### Calculated minimum direct gaps of crystals of three elements

This section reports minimum direct gaps of 8 crystals of three elements, computed with LAK in VASP. All calculations used geometries relaxed beforehand with r2SCAN. The mean atomic mass is not a calculated quantity. It follows directly from the chemical formula.

| crystal | mean atomic mass (u) | minimum direct gap (eV) |
|---|---|---|
| MgZn2O3 (Imm2) | 33.8 | 2.205 |
| SnSiO4 (Cmmm) | 35.1 | 3.350 |
| CuInS2 (P-4m2) | 60.6 | 0.628 |
| GaIn3As4 (R3m) | 89.2 | 0.385 |
| SiGeO4 (P312) | 27.5 | 5.033 |
| Al4As3P (R3m) | 45.5 | 2.931 |
| ScAlN2 (Cm) | 25.0 | 3.305 |
| HgPb2S3 (Immm) | 118.5 | 1.489 |

In general, the minimum direct gap is smaller where the mean atomic mass is higher. The relation is a tendency, not a rule. The tendency does not hold for SnSiO4 compared with MgZn2O3. With a higher mean atomic mass (35.1 u, against 33.8 u for MgZn2O3), SnSiO4 has a larger minimum direct gap, 3.350 eV against 2.205 eV.

Averaged over the 3 crystals that contain oxygen, the minimum direct gap is 3.529 eV, against 1.748 eV for the remaining crystals. In this table the minimum direct gap is largest for SiGeO4 and smallest for GaIn3As4, with values of 5.033 eV and 0.385 eV.